Films with (001) faces: mean nearest-neighbour distance and surface energy

The table lists mean nearest-neighbour distance and surface energy for 9 films with (001) faces, calculated with PET-OMAD-S in UPET 0.3.1.

```json
[
  {"crystal": "TiSi(001)", "crystal structure": "Pnma", "film": "12.4 Å", "mean nearest-neighbour distance (Å)": 2.46, "surface energy (J/m²)": 2.485},
  {"crystal": "Pt(001)", "crystal structure": "fcc", "film": "9.9 Å", "mean nearest-neighbour distance (Å)": 2.73, "surface energy (J/m²)": 2.061},
  {"crystal": "NiSi(001)", "crystal structure": "Pnma", "film": "11.0 Å", "mean nearest-neighbour distance (Å)": 2.26, "surface energy (J/m²)": 1.978},
  {"crystal": "TaC(001)", "crystal structure": "rock salt", "film": "11.1 Å", "mean nearest-neighbour distance (Å)": 2.15, "surface energy (J/m²)": 1.647},
  {"crystal": "ZrN(001)", "crystal structure": "rock salt", "film": "20.4 Å", "mean nearest-neighbour distance (Å)": 2.25, "surface energy (J/m²)": 1.439},
  {"crystal": "AlAu2(001)", "crystal structure": "I4/mmm", "film": "13.1 Å", "mean nearest-neighbour distance (Å)": 2.71, "surface energy (J/m²)": 1.436},
  {"crystal": "ScInN2(001)", "crystal structure": "I4_1/amd", "film": "4.5 Å", "mean nearest-neighbour distance (Å)": 2.19, "surface energy (J/m²)": 1.075},
  {"crystal": "AgP2(001)", "crystal structure": "P2_1/c", "film": "10.7 Å", "mean nearest-neighbour distance (Å)": 2.25, "surface energy (J/m²)": 1.071},
  {"crystal": "SrSi2(001)", "crystal structure": "P4_332", "film": "8.1 Å", "mean nearest-neighbour distance (Å)": 2.63, "surface energy (J/m²)": 0.813}
]
```

Knowing the mean nearest-neighbour distance of a crystal in this table tells little about its surface energy.